**Density of states near the Fermi level, change in volume per atom and distance to the site's neighbours for a set of point defects in crystals that contain germanium**

The following table collects the calculated density of states near the Fermi level, change in volume per atom and distance to the site's neighbours of 10 point defects in crystals that contain germanium. The calculations were carried out in GPAW at the PBEsol level.

```
crystal      crystal structure                      defect  DOS within 0.4 eV of the Fermi level (states/eV per atom)  change in volume (%)  mean distance to neighbours (Å)
Si5GeC4                     Cm   P-doped, cell of 30 atoms                                                       0.13                -0.584                             1.83
PdPt3Si2Ge2                 Pm                    12.5% As                                                       0.29                 0.959                             2.60
Fe2GeSn                  P-6m2                    11.1% Ga                                                       0.78                -1.129                             2.60
Pt2SiGe                   Pmma                      25% Ga                                                       0.15                -0.617                             2.56
SiGe2Pb                   Pmm2                       25% P                                                       0.19                 0.612                             2.59
Mo3Ge                    Pm-3n                     16.7% W                                                       0.50                 0.415                             2.85
Mo4Si3Ge5                   Pm                      20% As                                                       0.22                 0.386                             2.77
GePb               zinc blende                    12.5% Al                                                       0.21                -3.906                             2.53
Si3GeSnC3                 P3m1  In-doped, cell of 32 atoms                                                       0.09                 2.511                             2.22
Ge                     diamond                     6.25% B                                                       0.15                -6.190                             2.16
```

Of all crystals listed, Fe2GeSn with 11.1% Ga has the highest density of states near the Fermi level (0.78 states/eV per atom) and In-doped Si3GeSnC3 the lowest (0.09 states/eV per atom). Crystals with a larger distance to the site's neighbours tend to have a higher density of states near the Fermi level as well.

The tendency does not hold for Mo4Si3Ge5 with 20% As and Fe2GeSn with 11.1% Ga. With a distance to the site's neighbours of 2.77 Å, Mo4Si3Ge5 with 20% As exceeds Fe2GeSn with 11.1% Ga (2.60 Å), but the density of states near the Fermi level of Mo4Si3Ge5 with 20% As, 0.22 states/eV per atom, is lower than that of Fe2GeSn with 11.1% Ga, 0.78 states/eV per atom. A similar distance to the site's neighbours does not imply a similar density of states near the Fermi level. For Fe2GeSn with 11.1% Ga and Pt2SiGe with 25% Ga the distance to the site's neighbours is 2.60 Å and 2.56 Å, while the density of states near the Fermi level is 0.78 states/eV per atom and 0.15 states/eV per atom.